Point defects in crystals that contain molybdenum compared by maximum shift of a host atom and outward shift of the neighbours

We calculate the maximum shift of a host atom and outward shift of the neighbours of 6 point defects in crystals that contain molybdenum with EAM, using LAMMPS, and collect the results in the table below.

| crystal | crystal structure | defect | max. shift of a host atom (Å) | mean outward shift of neighbours (Å) |
|---|---|---|---|---|
| W4Mo3 | I4/mmm | W vacancy (next to 4 Mo and 4 W), cell of 34 atoms | 0.08 | -0.058 |
| WMo8 | I4/mmm | Mo vacancy (next to 6 Mo and 2 W), cell of 26 atoms | 0.05 | -0.038 |
| AgMo3 | P2/m | Mo-on-Ag antisite, cell of 24 atoms | 0.05 | -0.022 |
| W7Mo | P-4m2 | W-on-Mo antisite, cell of 32 atoms | 0.01 | -0.003 |
| WMo | Imma | W-on-Mo antisite, cell of 36 atoms | 0.01 | 0.002 |
| WMo3 | P4/mmm | W-on-Mo antisite (next to 4 Mo and 4 W), cell of 32 atoms | 0.01 | 0.003 |

The data show a broad trend in which the outward shift of the neighbours is smaller where the maximum shift of a host atom is larger. The largest outward shift of the neighbours belongs to the W-on-Mo antisite in WMo3, with 0.003 Å. At the other end, the outward shift of the neighbours of the W vacancy in W4Mo3 is smallest, with -0.058 Å.